**Table of gap between filled and empty levels and outward shift of the neighbours for point defects in crystals that contain nitrogen**

VASP was used with r2SCAN to calculate the gap between filled and empty levels and outward shift of the neighbours of the 7 point defects in crystals that contain nitrogen tabulated below.

| crystal | crystal structure | defect | gap between filled and empty levels (eV) | mean outward shift of neighbours (Å) |
|---|---|---|---|---|
| Si3Ge3N8 | P-6 | Si-on-Ge antisite, cell of 28 atoms | 3.839 | −0.08 |
| ScGaN2 | P3m1 | Ga-on-Sc antisite, cell of 36 atoms | 2.535 | −0.11 |
| InAlN2 | P3m1 | In-on-Al antisite, cell of 36 atoms | 1.309 | 0.21 |
| AlIn2N3 | P3m1 | In vacancy (site 2 of 4), cell of 35 atoms | 0.223 | 0.15 |
| Al2PN | R3m | P-on-Al antisite (4-fold site), cell of 28 atoms | 0.000 | −0.20 |
| Ga5InN6 | P3m1 | N vacancy (site 1 of 6), cell of 35 atoms | 0.000 | −0.07 |
| Sc3AlN4 | C2/m | Sc vacancy (site 2 of 3), cell of 47 atoms | 0.000 | 0.11 |

The outward shift of the neighbours of a crystal here gives little indication of its gap between filled and empty levels. Of the crystals in the table, 4 contain aluminium. Their mean gap between filled and empty levels is 0.383 eV, whereas the others average 2.125 eV.